### Calculated density, mean nearest-neighbour distance and formation energy of crystals that contain silicon

The table below holds the density, mean nearest-neighbour distance and formation energy of 7 crystals that contain silicon, obtained from optPBE-vdW calculations performed in VASP 6.6.1. The mean atomic mass requires no calculation, as the formula determines it.

```
crystal            density (g/cm³)  mean atomic mass (u)  mean nearest-neighbour distance (Å)  formation energy (eV/atom)
MgCuAgSiSe4 (I-4)             4.58                  67.5                                2.429                     −0.5179
TiPdSiGe (Pmn2_1)             6.73                  63.8                                2.568                     −0.3619
Zn2SiSnSb4 (I-4)              5.13                  95.6                                2.685                     −0.0076
SiS2 (Ibam)                   2.00                  30.7                                2.155                     −0.7619
CaCoNiSi2 (I-4m2)             4.62                  42.8                                2.457                     −0.5964
SiTe2 (Ibam)                  4.29                  94.4                                2.562                     −0.0001
NiIr3Si8 (Pm-3m)              7.80                  71.7                                2.401                     −0.3813
```

The largest mean nearest-neighbour distance belongs to Zn2SiSnSb4 (2.685 Å), the smallest to SiS2 (2.155 Å). A higher formation energy mostly goes with a larger mean nearest-neighbour distance. The trend does not hold for NiIr3Si8 and CaCoNiSi2. Although the formation energy of NiIr3Si8 is higher (−0.3813 eV/atom versus −0.5964 eV/atom), its mean nearest-neighbour distance, 2.401 Å, is smaller than that of CaCoNiSi2, 2.457 Å.